The values of band gap and effective electron mass in this table are calculated, not measured. They come from PBE runs in GPAW 26.7.0 for 11 crystals that contain titanium. PBEsol was used for the preceding structure relaxation.

| crystal | structure | band gap (eV) | electron mass (mₑ) |
|---|---|---|---|
| SrTi2PbO6 | Amm2 | 2.260 | 0.72 |
| ZrHfTiSiO8 | P2 | 2.580 | 1.00 |
| Ti2AlAuO6 | Pmm2 | 1.387 | 3.06 |
| BaCa2Ti3O9 | Cmmm | 1.871 | 0.57 |
| SrCaTi2O6 | Amm2 | 2.137 | 0.65 |
| Ti2GeSnO8 | P-1 | 1.487 | 1.06 |
| Ba2TiPbO6 | Fm-3m | 1.602 | 0.38 |
| Ti2SiSnO8 | Pmmm | 1.384 | 0.80 |
| TiO2 | Fd-3m | 3.192 | 0.91 |
| TiO2 | P4_2/nmc | 2.470 | 0.72 |
| Ti2N2O | Cmc2_1 | 2.166 | 0.93 |

The effective electron mass is largest for Ti2AlAuO6, with 3.06 mₑ. It is smallest for Ba2TiPbO6, with 0.38 mₑ. Knowing the effective electron mass of a crystal in this table says little about its band gap.

Measured band gaps are usually larger than those from PBE.